For this exercise, 11 crystals of space group P3 were calculated with LDA in VASP, and the table gives their band gap, lattice parameter a and density. Keep in mind that the mean atomic mass needs no calculation of this kind, since the formula alone fixes it.

\begin{tabular}{lrrrr}
\hline
crystal & band gap (eV) & a (Å) & density (g/cm³) & mean atomic mass (u) \\
\hline
Ta4NbVN6 & 0.00 & 5.12 & 12.3 & 79 \\
Ta2Nb3VN6 & 0.00 & 5.12 & 10.0 & 65 \\
Cs4WTeO6 & 2.13 & 6.64 & 5.2 & 78 \\
Cs4WSeO6 & 2.23 & 6.57 & 5.0 & 74 \\
Cs2Rb2WSeO6 & 2.11 & 6.40 & 4.9 & 66 \\
Cs4WSO6 & 2.22 & 6.48 & 4.9 & 70 \\
CsRb3WSeO6 & 2.34 & 6.39 & 4.7 & 62 \\
Rb4WSeO6 & 2.31 & 6.32 & 4.5 & 58 \\
Na2SnBiAsS6 & 0.83 & 6.53 & 4.3 & 58 \\
Si3GeO8 & 4.53 & 5.03 & 2.5 & 24 \\
TiSi3O8 & 4.32 & 5.21 & 2.1 & 22 \\
\hline
\end{tabular}

Crystals with a higher density mostly have a smaller band gap. Not every pair follows this. Although Cs4WSeO6 has a higher density than Na2SnBiAsS6 (5.0 g/cm³ against 4.3 g/cm³), its band gap is larger (2.23 eV against 0.83 eV).